For 9 crystals that contain magnesium I calculated the formation energy, longitudinal speed of sound and volume per atom with SevenNet-0+D3(BJ), running the calculations in SevenNet. The results are in the table that follows. The mean atomic mass is not a result of the calculations. It follows from the formula.

| crystal | structure | formation energy (eV/atom) | longitudinal speed of sound (km/s) | mean atomic mass (u) | volume per atom (Å³) |
|---|---|---|---|---|---|
| MgZnCd2S4 | P3m1 | -0.912 | 4.61 | 55.34 | 22.981 |
| MgZnCd2O4 | P3m1 | -1.531 | 5.07 | 47.31 | 14.237 |
| BaSr2MgGe2O8 | P-3m1 | -2.608 | 5.68 | 43.58 | 14.060 |
| Rb2BaMgP2O8 | P-3m1 | -2.637 | 5.24 | 37.32 | 14.053 |
| MgMnS2 | P-4m2 | -1.083 | 5.42 | 35.84 | 21.500 |
| MgNb2O6 | P2_1/c | -2.663 | 6.58 | 34.01 | 11.583 |
| Mg4Zr2SiSnN8 | P1 | -1.097 | 6.93 | 33.66 | 13.184 |
| K2BaMgP2O8 | P-3m1 | -2.710 | 6.05 | 30.70 | 13.263 |
| MgSc4ZnO8 | F-43m | -3.200 | 7.62 | 28.39 | 11.988 |

As a tendency, the mean atomic mass falls as the longitudinal speed of sound rises in this table. BaSr2MgGe2O8 and Rb2BaMgP2O8 go against this: with 5.68 km/s against 5.24 km/s, BaSr2MgGe2O8 has the higher longitudinal speed of sound, while its mean atomic mass (43.58 u) is higher than that of Rb2BaMgP2O8 (37.32 u). Of all the crystals here, MgSc4ZnO8 has the highest longitudinal speed of sound (7.62 km/s), while MgZnCd2S4 has the lowest (4.61 km/s).

I should add that such calculations leave open whether each of these crystals can be made. Some of them exist only on paper.